**Point defects in crystals that contain oxygen, calculated maximum gap near the Fermi level and maximum atomic spin moment**

For 8 point defects in crystals that contain oxygen we calculated the maximum gap near the Fermi level and maximum atomic spin moment with PBEsol+U in SIESTA 5.4.2. The values are set out in the following table. The crystal structures were relaxed beforehand with PBE.

| crystal | crystal structure | defect | max. gap near the Fermi level (eV) | max. spin moment of an atom (μB) |
|---|---|---|---|---|
| CuScO2 | R-3m | H interstitial, cell of 29 atoms | 0.95 | 0.2 |
| SrWO4 | I4_1/amd | 12.5% V | 3.95 | 0.3 |
| MgSiO3 | C2/m | Ag-doped, cell of 30 atoms | 2.36 | 0.4 |
| AlInCu2O4 | C2/m | 25% Pd | 0.24 | 0.4 |
| Sr2TiO4 | Fmmm | Ti vacancy, −2% biaxial strain in the (110) plane, cell of 34 atoms | 2.82 | 0.7 |
| MgTa2O6 | P4_2/mnm | Mo-doped, cell of 36 atoms | 1.60 | 0.8 |
| ZnGeO3 | R-3 | 25% Cr | 1.65 | 2.4 |
| VCrO4 | Cmcm | 16.7% Mo | 1.27 | 3.0 |

The maximum gap near the Fermi level and the maximum atomic spin moment do not appear to be related in any consistent way here. Of the crystals listed, SrWO4 with 12.5% V has the largest maximum gap near the Fermi level (3.95 eV) and AlInCu2O4 with 25% Pd the smallest (0.24 eV).